The table below lists the effective electron mass, density and band gap of 10 crystals that contain fluorine, all calculated with WC in GPAW 26.7.0.

```
crystal,structure,electron mass (mₑ),density (g/cm³),band gap (eV)
SrIF,P4/nmm,0.4,4.968,4.33
KZnF3,cubic perovskite,0.4,4.034,3.68
Rb2KScF6,Fm-3m,0.5,3.341,6.61
NaZn2TlF6,Pmm2,0.6,5.878,3.69
Cd2HgF6,P-3m1,0.4,7.439,1.95
MgCd2F6,P-3m1,0.5,5.570,3.36
Rb2CdHgF6,Fm-3m,0.4,5.524,1.65
SrBrF,P4/nmm,0.5,4.861,5.05
SrClF,P4/nmm,0.5,4.085,5.75
Ca4Cl5F3,P-43m,0.9,2.660,5.16
```

The highest density in the table belongs to Cd2HgF6 (7.439 g/cm³), and the lowest to Ca4Cl5F3 (2.660 g/cm³). Crystals with a higher density tend to have a smaller band gap, although the trend is not without exceptions. The trend does not hold for SrIF and KZnF3. Although the density of SrIF is higher (4.968 g/cm³ compared with 4.034 g/cm³), its band gap of 4.33 eV is larger than the 3.68 eV of KZnF3. A further exception is NaZn2TlF6 compared with Rb2CdHgF6: the density of NaZn2TlF6 is higher (5.878 g/cm³ against 5.524 g/cm³), yet its band gap is larger (3.69 eV against 1.65 eV).

The band gaps obtained with WC are, as a rule, smaller than measured band gaps.